Point defects in crystals that contain selenium, calculated change in volume per atom and distance to the site's neighbours

The following table gives change in volume per atom and distance to the site's neighbours for 7 point defects in crystals that contain selenium. These are calculated values, obtained with the unnamed plane-wave code at the r2SCAN level.

```
crystal       crystal structure                      defect  change in volume (%)  mean distance to neighbours (Å)
InCuSe2                   I-42d                      25% Sb                 2.520                             2.78
RuSe2                      Pa-3  Bi-doped, cell of 24 atoms                 6.697                             2.81
Ga2TeSe2                 I4_1md   P-doped, cell of 30 atoms                -0.654                             2.34
Ag3SeNO3                    R3c  Sn-doped, cell of 32 atoms                -0.609                             1.99
Zn4Hg3Te5Se2                R3m  Ga-doped, cell of 42 atoms                 1.219                             2.68
Mg2Cd2Te3Se                  C2  Al-doped, cell of 32 atoms                -0.102                             2.69
Cd3TeSe2                   P3m1                       25% P                -2.350                             2.58
```

There is a general tendency for the distance to the site's neighbours to be larger where the change in volume per atom is larger. This does not hold for every pair. Sn-doped Ag3SeNO3 has the larger change in volume per atom (-0.609 % against -2.350 % for Cd3TeSe2 with 25% P), yet its distance to the site's neighbours is smaller: 1.99 Å against 2.58 Å. Bi-doped RuSe2 shows the largest change in volume per atom in the table, at 6.697 %, whilst Cd3TeSe2 with 25% P shows the smallest, at -2.350 %.